# Films that contain hafnium, with calculated work function and density of states near the Fermi level

This table holds calculated work function and density of states near the Fermi level for 9 films that contain hafnium. The method was BLYP, and the program SIESTA. Before these calculations, the structures were relaxed with PBEsol, which is not the method used here.

```
crystal	crystal structure	film	work function (eV)	DOS within 0.2 eV of the Fermi level (states/eV per atom)
HfTiSi4(010)	Amm2	7.2 Å	3.8	0.7
HfTi2N3(10-10)	P-3m1	5.3 Å	3.4	0.5
HfMoN2(11-20)	P-6m2	7.4 Å	3.3	0.7
HfTi2(100)	C2/m	4.8 Å	3.2	1.6
HfCoW(110)	Fmmm	4.3 Å	3.2	1.3
Hf4ZnAu(100)	C2/m	22.7 Å	3.0	1.0
Hf2Pd(100)	I4/mmm	4.9 Å	2.9	1.0
HfTi2CN2(010)	Imm2	8.7 Å	2.5	0.3
HfN(001)	rock salt	9.0 Å	1.5	0.4
```

A plot of the density of states near the Fermi level against the work function for these crystals would show no clear trend. The work function ranges from 1.5 eV for HfN(001) to 3.8 eV for HfTiSi4(010).